For 8 crystals of space group P4/mmm, the table gives the formation energy, effective electron mass and effective hole mass calculated with PBE in CP2K.

\begin{tabular}{lrrr}
\hline
crystal & formation energy (eV/atom) & electron mass (mₑ) & hole mass (mₑ) \\
\hline
Sr2MnHgO4 & -2.062 & 0.42 & 2.29 \\
Rb2LiBiCl6 & -1.555 & 0.23 & 2.07 \\
Sr2TaAlO6 & -3.070 & 0.43 & 1.34 \\
Ca2TaAlO6 & -3.050 & 0.42 & 1.20 \\
Ba2TaAlO6 & -2.982 & 0.44 & 1.35 \\
KScSn2O6 & -1.662 & 0.20 & 1.78 \\
HfSiGe2O6 & -1.900 & 0.22 & 1.51 \\
BaHfAl2O6 & -2.839 & 0.53 & 1.92 \\
\hline
\end{tabular}

Effective hole mass ranges from 1.20 mₑ for Ca2TaAlO6 to 2.29 mₑ for Sr2MnHgO4. In most cases, the crystals whose effective hole mass is larger also have a higher formation energy. Against the tendency, Sr2MnHgO4 has a larger effective hole mass than KScSn2O6 (2.29 mₑ against 1.78 mₑ) and still a formation energy that is lower, -2.062 eV/atom against -1.662 eV/atom. BaHfAl2O6 and HfSiGe2O6 also run against the trend. With 1.92 mₑ against 1.51 mₑ, BaHfAl2O6 has the larger effective hole mass, but its formation energy of -2.839 eV/atom is lower than the -1.900 eV/atom found for HfSiGe2O6.